For 8 crystals of two elements, the density and volume per atom were calculated with B86bPBE in ABACUS and are given in the table. The mean atomic mass follows from the chemical formula alone.

```
crystal,density (g/cm³),mean atomic mass (u),volume per atom (Å³)
HgTe (zinc blende),7.3,164.09,37.16
PbTe (rock salt),7.8,167.40,35.69
InP (zinc blende),4.6,72.90,26.36
GaAs (zinc blende),5.0,72.32,23.95
ZnSe (zinc blende),5.1,72.18,23.73
BaO (rock salt),5.8,76.66,21.96
MgO (rock salt),3.5,20.15,9.66
LiF (rock salt),2.5,12.97,8.45
```

Most crystals with a higher mean atomic mass also show a larger volume per atom. Compared with GaAs, BaO goes against the tendency. Its mean atomic mass is higher (76.66 u against 72.32 u), but its volume per atom is smaller (21.96 Å³ against 23.95 Å³). The largest volume per atom in the table belongs to HgTe, at 37.16 Å³, and the smallest to LiF, at 8.45 Å³.